**Table of maximum zone-centre phonon frequency without LO shift, formation energy and minimum optical phonon frequency for crystals of three elements**

The maximum zone-centre phonon frequency without LO shift, formation energy and minimum optical phonon frequency in this table belong to 11 crystals of three elements and result from calculations with PET-MAD-S 1.6 in UPET.

| crystal | max. phonon at Γ, no LO shift (cm⁻¹) | formation energy (eV/atom) | min. optical phonon at Γ (cm⁻¹) |
|---|---|---|---|
| Pb2SbI (P3m1) | 122 | -0.359 | 47.0 |
| AlCu2Ag (F-43m) | 264 | -0.054 | 134.6 |
| ZnPb3S4 (R-3m) | 264 | -0.654 | 19.1 |
| B5P2N3 (R3m) | 1162 | -0.517 | 182.5 |
| ZrTaN2 (P-6m2) | 696 | -1.644 | 153.6 |
| Ti2Ag5F13 (C2/m) | 544 | -2.432 | 39.2 |
| HfGe5N8 (Pm) | 956 | -0.391 | 58.6 |
| CsSnAs (P6_3mc) | 188 | -0.486 | 34.0 |
| La2I3Br3 (P-6) | 148 | -2.189 | 59.0 |
| Ge4Te3Se (Pm) | 174 | -0.062 | 59.2 |
| In2AuCl3 (P-3m1) | 180 | -0.560 | -78.0 |

Of all entries, AlCu2Ag shows the highest formation energy (-0.054 eV/atom) and Ti2Ag5F13 the lowest (-2.432 eV/atom). The formation energy goes up and down with no clear dependence on the minimum optical phonon frequency. A similar minimum optical phonon frequency does not guarantee a similar formation energy: La2I3Br3 and Ge4Te3Se have 59.0 cm⁻¹ and 59.2 cm⁻¹, but -2.189 eV/atom and -0.062 eV/atom.

A minus sign in front of a frequency marks it as imaginary. Imaginary frequencies show that this form of the structure is not stable.